# Antimony-doped crystals: calculated substitution energy and change in volume per atom

The table below lists the substitution energy and change in volume per atom of 12 antimony-doped crystals, all calculated with PET-MAD-S 1.6 in UPET.

\begin{tabular}{lrrrr}
\hline
crystal & crystal structure & defect & substitution energy (eV) & change in volume (\%) \\
\hline
GaAlAs2 & R3m & Sb-doped, cell of 28 atoms & 0.7 & 1.7 \\
SnPbTe2 & P4/mmm & Sb-doped, cell of 32 atoms & 0.8 & -0.7 \\
CaSi & Cmcm & Sb-doped, cell of 32 atoms & -0.4 & 1.4 \\
Si5Ge9 & R3m & Sb-doped, cell of 42 atoms & 0.8 & 1.4 \\
InN & wurtzite & Sb-doped, cell of 36 atoms & 2.8 & 5.1 \\
Si & diamond & Sb-doped, cell of 54 atoms & 0.6 & 1.0 \\
BeSnAs2 & R3m & Sb-doped, cell of 28 atoms & 0.9 & 0.2 \\
Al & fcc & Sb-doped, cell of 36 atoms & 1.2 & 2.3 \\
SnPb3Te3Se & P4/mmm & Sb-doped, cell of 32 atoms & 1.3 & -0.3 \\
GaP & zinc blende & Sb-doped, cell of 32 atoms & 1.1 & 2.3 \\
Al2Ga3As5 & R3m & Sb-doped, cell of 40 atoms & 0.7 & 1.3 \\
MoP & WC type & Sb-doped, +2\% biaxial strain in the (0001) plane, cell of 36 atoms & 2.5 & 1.1 \\
\hline
\end{tabular}

We see no systematic link between the substitution energy and the change in volume per atom among these crystals. Of all the crystals listed, Sb-doped InN has the largest change in volume per atom (5.1 %) and Sb-doped SnPbTe2 the smallest (−0.7 %). Grouping by whether they contain tin, we find a mean change in volume per atom of −0.3 % for the 3 that do and 2.0 % for those that do not. The defects are neutral, and their energies refer to atoms exchanged with the pure elements.